# Calculated electronic permittivity, maximum zone-centre phonon frequency without LO shift, birefringence and mean nearest-neighbour distance of crystals of three elements

For 10 crystals of three elements we list here the electronic permittivity, maximum zone-centre phonon frequency without LO shift, birefringence and mean nearest-neighbour distance, which were obtained from calculations with r2SCAN, carried out in the unnamed plane-wave code.

```json
[
  {"crystal": "SrCa2As2", "structure": "P-3m1", "electronic relative permittivity": 6.425, "max. phonon at Γ, no LO shift (cm⁻¹)": 219, "birefringence, extraordinary less ordinary index": 0.0795, "mean nearest-neighbour distance (Å)": 2.990},
  {"crystal": "CsZnF3", "structure": "cubic perovskite", "electronic relative permittivity": 2.641, "max. phonon at Γ, no LO shift (cm⁻¹)": 298, "birefringence, extraordinary less ordinary index": 0.0000, "mean nearest-neighbour distance (Å)": 2.283},
  {"crystal": "CaClF", "structure": "P6_3/mmc", "electronic relative permittivity": 2.793, "max. phonon at Γ, no LO shift (cm⁻¹)": 350, "birefringence, extraordinary less ordinary index": -0.0159, "mean nearest-neighbour distance (Å)": 2.516},
  {"crystal": "PbZrO3", "structure": "R3m", "electronic relative permittivity": 5.390, "max. phonon at Γ, no LO shift (cm⁻¹)": 559, "birefringence, extraordinary less ordinary index": -0.0545, "mean nearest-neighbour distance (Å)": 2.108},
  {"crystal": "ScGaN2", "structure": "R-3m", "electronic relative permittivity": 8.047, "max. phonon at Γ, no LO shift (cm⁻¹)": 659, "birefringence, extraordinary less ordinary index": -0.0601, "mean nearest-neighbour distance (Å)": 2.166},
  {"crystal": "CaGeO3", "structure": "R-3", "electronic relative permittivity": 3.545, "max. phonon at Γ, no LO shift (cm⁻¹)": 708, "birefringence, extraordinary less ordinary index": -0.0652, "mean nearest-neighbour distance (Å)": 1.961},
  {"crystal": "In2SiF6", "structure": "Fm-3m", "electronic relative permittivity": 2.858, "max. phonon at Γ, no LO shift (cm⁻¹)": 711, "birefringence, extraordinary less ordinary index": 0.0000, "mean nearest-neighbour distance (Å)": 1.991},
  {"crystal": "LiNbO3", "structure": "R-3", "electronic relative permittivity": 4.153, "max. phonon at Γ, no LO shift (cm⁻¹)": 790, "birefringence, extraordinary less ordinary index": -0.3878, "mean nearest-neighbour distance (Å)": 1.936},
  {"crystal": "AlAgO2", "structure": "P6_3/mmc", "electronic relative permittivity": 5.311, "max. phonon at Γ, no LO shift (cm⁻¹)": 807, "birefringence, extraordinary less ordinary index": -0.0992, "mean nearest-neighbour distance (Å)": 1.966},
  {"crystal": "Si7GeC8", "structure": "P3m1", "electronic relative permittivity": 6.731, "max. phonon at Γ, no LO shift (cm⁻¹)": 954, "birefringence, extraordinary less ordinary index": 0.0536, "mean nearest-neighbour distance (Å)": 1.891}
]
```

Among these crystals the maximum zone-centre phonon frequency without LO shift is highest for Si7GeC8, at 954 cm⁻¹, and lowest for SrCa2As2, at 219 cm⁻¹. Comparing the maximum zone-centre phonon frequency without LO shift with the mean nearest-neighbour distance, one finds that a higher maximum zone-centre phonon frequency without LO shift goes with a smaller mean nearest-neighbour distance in most of the table.

Compare CaClF and CsZnF3. Although the maximum zone-centre phonon frequency without LO shift of CaClF is higher (350 cm⁻¹ against 298 cm⁻¹), its mean nearest-neighbour distance (2.516 Å) is larger than the 2.283 Å of CsZnF3. Grouping the crystals shows a mean maximum zone-centre phonon frequency without LO shift of 426 cm⁻¹ for the 3 that contain calcium, set against 683 cm⁻¹ for all the others.